For 10 crystals of space group P3m1, the formation energy and density were calculated with PET-OMat-S in UPET. The results are given below.

| crystal | formation energy (eV/atom) | density (g/cm³) |
|---|---|---|
| LiAuCl2 | -0.9842 | 4.82 |
| SiGeSn2Pb2 | 0.2379 | 6.18 |
| Li3Ag5 | -0.0884 | 6.71 |
| ZrNb2MoN4 | -0.9017 | 7.97 |
| NiCuSn | 0.2389 | 8.34 |
| Hf3Ge2SnC2 | -0.0562 | 8.44 |
| MnFeNi9Pt | -0.0889 | 10.03 |
| HfV2WN4 | -0.9853 | 10.92 |
| TaW2Mo2C5 | -0.2179 | 12.43 |
| Ta4CrW3N8 | -0.7246 | 14.29 |

Ta4CrW3N8 shows the highest density in the table (14.29 g/cm³). The lowest density belongs to LiAuCl2 (4.82 g/cm³). The density and the formation energy show no clear relation in this table. Of the crystals listed, 3 contain tungsten. Their mean density is 12.55 g/cm³, while the others average 7.50 g/cm³.